The table lists the formation energy, maximum atomic spin moment and volume per atom of 6 crystals that contain chlorine, calculated with PBEsol in GPAW 26.7.0.

```
crystal	formation energy (eV/atom)	max. spin moment of an atom (μB)	volume per atom (Å³)
Mn2PCl (Cm)	-0.1159	3.3	14.4
NiCuCl4 (Cmmm)	-0.5828	1.1	18.7
MnH4Cl2O2 (C2/m)	-1.0760	4.4	12.8
K3MoCl6 (Fm-3m)	-1.5415	2.3	29.6
Ba2CuI2Cl4 (I4/mmm)	-1.6700	0.1	33.0
Ba2NiI2Cl4 (I4/mmm)	-1.6918	1.4	34.2
```

Crystals with a higher formation energy mostly have a smaller volume per atom. The tendency does not hold for Mn2PCl and MnH4Cl2O2. Although Mn2PCl has a higher formation energy (−0.1159 eV/atom against −1.0760 eV/atom), its volume per atom of 14.4 Å³ is larger than the 12.8 Å³ of MnH4Cl2O2. Ba2NiI2Cl4 has the largest volume per atom in the table, 34.2 Å³, and MnH4Cl2O2 has the smallest volume per atom, 12.8 Å³.